### Crystals that contain aluminium, with band gap, effective hole mass and effective electron mass

Given below are band gap, effective hole mass and effective electron mass of 7 crystals that contain aluminium, as calculated with PBE using VASP 6.6.1. The mean atomic mass column is fixed by composition and is not a result of the calculations.

| crystal | band gap (eV) | mean atomic mass (u) | hole mass (mₑ) | electron mass (mₑ) |
|---|---|---|---|---|
| AlIn3As2P2 (Amm2) | 0.40 | 72.9 | 0.087 | 0.038 |
| Al3Ga2As5 (I-4m2) | 0.99 | 59.5 | 0.157 | 0.072 |
| Zn3AlGaO6 (R3m) | 1.20 | 35.3 | 1.130 | 0.240 |
| YAl2InN4 (P3m1) | 1.40 | 39.2 | 0.665 | 0.213 |
| YScAl2Ga2N6 (Pmm2) | 1.49 | 34.3 | 0.483 | 0.344 |
| Mg2AlIn3S8 (R-3m) | 1.66 | 48.3 | 0.746 | 0.389 |
| MgZrAl2O6 (R32) | 3.74 | 26.5 | 0.866 | 0.663 |

Of all entries, MgZrAl2O6 has the largest band gap (3.74 eV) and AlIn3As2P2 the smallest (0.40 eV). A tendency is seen: as the band gap rises, the effective electron mass mostly rises with it. Compare YAl2InN4 (band gap 1.40 eV, effective electron mass 0.213 mₑ) with Zn3AlGaO6 (band gap 1.20 eV, effective electron mass 0.240 mₑ). YAl2InN4 has the larger band gap, yet the smaller effective electron mass.